For 9 crystals that contain boron I ran MACE-MPA-0 calculations in MACE. The table gives the resulting volume per atom, Poisson's ratio, density and bulk modulus. Some of these crystals exist only on paper. Whether all of them can be made is not something these calculations show.

```
crystal,volume per atom (Å³),Poisson's ratio,density (g/cm³),bulk modulus (GPa)
HgPb2B2O6 (R-3m),14.1,0.4495,7.9,88
FePdB2 (Imma),9.2,0.3747,8.3,199
In5BN6 (R3),13.7,0.3092,6.7,120
FeMoB (P-62m),10.2,0.2974,8.8,262
K2ZrAlBO6 (R3m),14.8,0.2872,3.1,42
Al2B4PN5 (C222),8.5,0.2686,3.2,216
MgHfB2O6 (R-3),10.1,0.2554,5.3,133
Cr2AlB (P6_3/mmc),11.5,0.2528,5.1,189
VMnB2 (Amm2),8.6,0.2011,6.2,232
```

- The bulk modulus and the volume per atom tend to move in opposite directions here.
- FeMoB and FePdB2 go against this. FeMoB has the higher bulk modulus (262 GPa against 199 GPa), yet its volume per atom is larger: 10.2 Å³ against 9.2 Å³.
- I split the table: 3 crystals contain oxygen, with a mean bulk modulus of 88 GPa. The rest have a mean of 203 GPa.
- FeMoB has the highest bulk modulus in the table, 262 GPa. K2ZrAlBO6 has the lowest, 42 GPa.